Calculated density of states near the Fermi level, density and band gap for crystals that contain zinc

For 9 crystals that contain zinc, the density of states near the Fermi level, density and band gap were calculated with PBE using the unnamed code, and the results are collected in the table below.

| crystal | structure | DOS within 0.2 eV of the Fermi level (states/eV per atom) | density (g/cm³) | band gap (eV) |
|---|---|---|---|---|
| Na6ZnSn2 | C2/m | 0.110 | 2.823 | 0.000 |
| Mg6Zn2CN | P4/mmm | 0.331 | 3.048 | 0.000 |
| ZnAl | Pmma | 0.384 | 4.730 | 0.000 |
| Mg2ZnAg | Heusler | 0.285 | 5.036 | 0.000 |
| ZnSnO2 | P-4m2 | 0.049 | 5.698 | 0.000 |
| LaZnNiSi | Cmmm | 0.778 | 6.327 | 0.000 |
| ZnCuO2 | C2/m | 0.587 | 6.762 | 0.000 |
| Zn2Fe6BN | P4/mmm | 0.896 | 7.476 | 0.000 |
| ZnPb | Pmma | 0.422 | 8.947 | 0.000 |

- On the whole, the density of states near the Fermi level is higher where the density is higher.
- The trend does not hold everywhere. Compare ZnSnO2 and Mg6Zn2CN, with a density of 5.698 g/cm³ and 3.048 g/cm³ respectively. Although ZnSnO2 has the higher density, its density of states near the Fermi level of 0.049 states/eV per atom is lower than the 0.331 states/eV per atom found for Mg6Zn2CN.
- ZnPb has the highest density in the table, at 8.947 g/cm³, whereas the lowest density belongs to Na6ZnSn2, at 2.823 g/cm³.

Bear in mind that PBE tends to give band gaps below the measured values.